This table gives the formation energy, density, mean nearest-neighbour distance and maximum zone-centre phonon frequency without LO shift of 18 crystals that contain aluminium. Every value was computed with PET-OMat-S using UPET. Some of these crystals exist only on paper. Calculations of this kind cannot show whether all of them can be made.

```
crystal     structure  formation energy (eV/atom)  density (g/cm³)  mean nearest-neighbour distance (Å)  max. phonon at Γ, no LO shift (cm⁻¹)
AlIn2B3N6        P31m                      -0.221              5.2                               1.6923                                  1087
ScAlBN3          P3m1                      -0.976              3.3                               1.7675                                  1157
AlGa2BN4          R3m                      -0.675              4.8                               1.7872                                  1105
AlGa2N3          P3m1                      -0.829              5.1                               1.9329                                   736
HfAlC2         P4/mmm                      -0.121              8.3                               2.2144                                   688
AlIn4Sb2N3        R3m                      -0.116              6.2                               2.3654                                   726
Al4SbAs2P        Pmm2                      -0.399              3.5                               2.4872                                   405
Al2Ni4BiSb         Pm                      -0.234              8.4                               2.4968                                   315
Al2Cu       CdI2 type                      -0.104              4.4                               2.5760                                   342
GaAlSb2          P3m1                      -0.139              4.7                               2.6922                                   303
Ti2AlRu       Heusler                      -0.437              6.0                               2.7153                                   334
TaNbAl2       Heusler                       0.021              8.1                               2.7970                                   291
La2Al3Sn         Pmm2                      -0.555              5.1                               2.8380                                   390
YbAl2Sb2        P-3m1                      -0.201              6.2                               2.8731                                   228
Zr3TiZnAl3         Pm                      -0.374              5.3                               2.8917                                   306
MgAl             R-3m                       0.037              2.2                               3.0066                                   288
Al3In          I4/mmm                       0.143              4.2                               3.0095                                   234
AlSnTe2        P4/mmm                      -0.192              5.7                               3.0846                                    92
```

At 1157 cm⁻¹, the maximum zone-centre phonon frequency without LO shift of ScAlBN3 is the highest listed. AlSnTe2 sits at the other end with 92 cm⁻¹. Across the table, maximum zone-centre phonon frequency without LO shift mostly falls as mean nearest-neighbour distance increases, so a larger mean nearest-neighbour distance tends to mean a lower maximum zone-centre phonon frequency without LO shift.

For La2Al3Sn (mean nearest-neighbour distance 2.8380 Å, maximum zone-centre phonon frequency without LO shift 390 cm⁻¹) and Al2Ni4BiSb (mean nearest-neighbour distance 2.4968 Å, maximum zone-centre phonon frequency without LO shift 315 cm⁻¹), the tendency fails: the larger mean nearest-neighbour distance belongs to La2Al3Sn, yet its maximum zone-centre phonon frequency without LO shift is higher. Crystals that contain boron, 3 in all, reach a mean maximum zone-centre phonon frequency without LO shift of 1116 cm⁻¹. The remaining ones come to 379 cm⁻¹.